Calculated density of states near the Fermi level, volume per atom and density of crystals of two elements

For 8 crystals of two elements, the density of states near the Fermi level, volume per atom and density were calculated with r2SCAN using the unnamed code. The results are given in the table. Unlike the other columns, the mean atomic mass was derived from the formula.

| crystal | structure | mean atomic mass (u) | DOS within 0.2 eV of the Fermi level (states/eV per atom) | volume per atom (Å³) | density (g/cm³) |
|---|---|---|---|---|---|
| SiSn | CsCl type | 73.40 | 0.50 | 20.98 | 5.81 |
| HfSn2 | P6_222 | 138.64 | 0.38 | 22.29 | 10.33 |
| HfSi | Pnma | 103.29 | 0.20 | 16.92 | 10.14 |
| GaFe3 | Cu3Au type | 59.31 | 0.39 | 12.07 | 8.16 |
| GeS | WC type | 52.34 | 0.27 | 19.79 | 4.39 |
| NbB2 | I4_1/amd | 38.18 | 0.32 | 9.21 | 6.88 |
| MgRh | CsCl type | 63.61 | 0.49 | 14.75 | 7.16 |
| PtSn | P6/mmm | 156.90 | 0.71 | 20.91 | 12.46 |

For most pairs of crystals in the table, the one with the higher mean atomic mass also has the larger volume per atom. An exception is MgRh: its mean atomic mass is higher than that of GeS (63.61 u against 52.34 u), yet its volume per atom is smaller (14.75 Å³ against 19.79 Å³). For the 3 crystals that contain tin, the mean volume per atom is 21.39 Å³. For the remaining crystals it is 14.55 Å³.